# Calculated density of states near the Fermi level and maximum atomic spin moment of point defects in crystals that contain manganese

Listed below are 13 point defects in crystals that contain manganese with their density of states near the Fermi level and maximum atomic spin moment, as obtained from LDA calculations in CP2K 2026.2. Relaxed structures from PBEsol served as input for the calculations reported here.

| crystal | crystal structure | defect | DOS within 0.4 eV of the Fermi level (states/eV per atom) | max. spin moment of an atom (μB) |
|---|---|---|---|---|
| MnFeNi6 | Fm-3m | Zn-doped, cell of 32 atoms | 0.855 | 3.29 |
| Mn2Co2N | Cmmm | C-doped, cell of 25 atoms | 0.835 | 2.54 |
| Mn3Te2Se | P-3m1 | Te-on-Mn antisite (next to 6 Te), cell of 24 atoms | 0.714 | 4.39 |
| Na2Mn2SbAs | P4mm | Ge-doped, cell of 24 atoms | 0.664 | 2.53 |
| Na2Mn2AsP | P4mm | Sb-doped, cell of 24 atoms | 0.603 | 2.09 |
| Mn2SO | R-3m | Mn vacancy, cell of 27 atoms | 0.522 | 4.24 |
| MnAlGe | P4/nmm | Mn vacancy, cell of 23 atoms | 0.484 | 2.45 |
| Mn2CoNiSb2 | R3m | Bi-doped, cell of 24 atoms | 0.440 | 3.74 |
| Mn2Cu2SbAs | P4mm | As-on-Sb antisite, cell of 24 atoms | 0.402 | 3.75 |
| MnO2 | P4_2/mnm | F interstitial, cell of 25 atoms | 0.326 | 2.69 |
| MnB2 | P6/mmm | B vacancy, cell of 23 atoms | 0.323 | 2.30 |
| MnNiSb | half-Heusler | Pb-doped, cell of 24 atoms | 0.309 | 3.88 |
| Mg2MnB6 | C2/m | H interstitial, cell of 28 atoms | 0.285 | 2.78 |

The density of states near the Fermi level and the maximum atomic spin moment appear to be unrelated for the crystals listed here. Among the listed crystals, the maximum atomic spin moment of the Te-on-Mn antisite in Mn3Te2Se is largest and that of Sb-doped Na2Mn2AsP is smallest, with 4.39 μB and 2.09 μB respectively.